Computed Poisson's ratio, elastic constant C12 and maximum zone-centre phonon frequency without LO shift for crystals of space group P3m1 that contain copper

Take 14 crystals of space group P3m1 that contain copper. Their Poisson's ratio, elastic constant C12 and maximum zone-centre phonon frequency without LO shift, as listed below, were obtained from PET-OMAD-S calculations in UPET.

| crystal | Poisson's ratio | C12 (GPa) | max. phonon at Γ, no LO shift (cm⁻¹) |
|---|---|---|---|
| SrMgCuSb2 | 0.36 | 40.42 | 273 |
| ScCuS2 | 0.31 | 60.37 | 373 |
| CuAsS2 | 0.36 | 69.40 | 366 |
| CuBSe2 | 0.37 | 77.74 | 668 |
| CuAgPdBi | 0.43 | 81.22 | 191 |
| TiAlCu | 0.37 | 82.39 | 291 |
| Al6Cu3Ir | 0.27 | 83.93 | 376 |
| Al3CuPt | 0.28 | 85.10 | 362 |
| InCuAu2Bi | 0.45 | 92.27 | 156 |
| InCuAu2Sb | 0.44 | 94.39 | 165 |
| InCuAu2 | 0.41 | 102.30 | 205 |
| AlNiCu | 0.31 | 102.89 | 343 |
| Cu2AgIr | 0.34 | 167.80 | 245 |
| Cu2AgRu | 0.36 | 181.70 | 247 |

In the table, CuBSe2 has the highest maximum zone-centre phonon frequency without LO shift. That value is 668 cm⁻¹. At the other end sits InCuAu2Bi, with 156 cm⁻¹. Put the maximum zone-centre phonon frequency without LO shift next to the Poisson's ratio. Where the maximum zone-centre phonon frequency without LO shift is higher, the Poisson's ratio is mostly lower.

CuBSe2 and AlNiCu break the pattern. The maximum zone-centre phonon frequency without LO shift of CuBSe2 is higher: 668 cm⁻¹ against 343 cm⁻¹. But its Poisson's ratio is higher: 0.37 against 0.31. The same thing happens with TiAlCu and Cu2AgIr. TiAlCu has a maximum zone-centre phonon frequency without LO shift of 291 cm⁻¹, and Cu2AgIr has 245 cm⁻¹. That gives TiAlCu the higher maximum zone-centre phonon frequency without LO shift. But in Poisson's ratio it is 0.37 against 0.34, so TiAlCu's Poisson's ratio is higher. Compare CuAsS2 and Al3CuPt. Their maximum zone-centre phonon frequency without LO shift is nearly the same, 366 cm⁻¹ and 362 cm⁻¹. Their Poisson's ratio is clearly different, 0.36 and 0.28.